Computed maximum zone-centre phonon frequency without LO shift and mean nearest-neighbour distance for a set of crystals of space group P3m1

Here the maximum zone-centre phonon frequency without LO shift and mean nearest-neighbour distance of 12 crystals of space group P3m1 are shown. Each value was calculated in SevenNet, with SevenNet-0 as the method.

```
crystal     max. phonon at Γ, no LO shift (cm⁻¹)  mean nearest-neighbour distance (Å)
Si5Ge2PbC4                                   830                               2.0054
GaAuO2                                       739                               1.9797
NbCr2CN2                                     711                               2.0913
Nb2WCN2                                      678                               2.2159
ZnSiSb2                                      306                               2.6031
FeNiPt                                       301                               2.5148
In4As3P                                      292                               2.6319
AlGaIn2Sb4                                   272                               2.7560
Y2CdSe4                                      271                               2.6872
MgHgTeSe                                     262                               2.6755
Ni2RhMo                                      250                               2.5692
Cu2AgRu                                      239                               2.5850
```

For Si5Ge2PbC4, the maximum zone-centre phonon frequency without LO shift is highest in the table, at 830 cm⁻¹. For Cu2AgRu, it is lowest, at 239 cm⁻¹. A larger mean nearest-neighbour distance mostly goes with a lower maximum zone-centre phonon frequency without LO shift in this table, but not in every case. The trend does not hold everywhere. Compared with Cu2AgRu, AlGaIn2Sb4 has a larger mean nearest-neighbour distance (2.7560 Å against 2.5850 Å), but its maximum zone-centre phonon frequency without LO shift is higher (272 cm⁻¹ against 239 cm⁻¹). A mean maximum zone-centre phonon frequency without LO shift of 740 cm⁻¹ is found for the 3 crystals that contain carbon, and one of 326 cm⁻¹ for all the others.

Some of the crystals considered here exist only on paper, and calculations of this kind cannot show whether all of them can be made.